Table of formation energy, maximum zone-centre phonon frequency without LO shift and minimum optical phonon frequency for crystals that contain silicon

The table lists the formation energy, maximum zone-centre phonon frequency without LO shift and minimum optical phonon frequency of 7 crystals that contain silicon, calculated with AM05 in SIESTA.

| crystal | structure | formation energy (eV/atom) | max. phonon at Γ, no LO shift (cm⁻¹) | min. optical phonon at Γ (cm⁻¹) |
|---|---|---|---|---|
| Li2SiN2 | I4/mmm | -0.4098 | 1229.62 | 220 |
| SiO2 | rutile | -2.7550 | 927.45 | 211 |
| SiC | R-3m | 0.0839 | 939.69 | 193 |
| ZrHfTiSiS8 | I-4 | -1.2188 | 492.84 | 58 |
| Si2Ge3Pb | I-4m2 | 0.1731 | 370.68 | 43 |
| VSi | Cmmm | -0.4422 | 435.86 | -60 |
| Pd3Si2 | P-6m2 | -0.4307 | 404.49 | -67 |

Knowing the maximum zone-centre phonon frequency without LO shift of a crystal in this table does not allow a useful estimate of its formation energy. The maximum zone-centre phonon frequency without LO shift hardly differs between SiO2 and SiC, 927.45 cm⁻¹ against 939.69 cm⁻¹, whereas the formation energy differs clearly, -2.7550 eV/atom against 0.0839 eV/atom. In the table, a negative frequency denotes an imaginary frequency. An imaginary frequency shows that the structure is not stable in this form.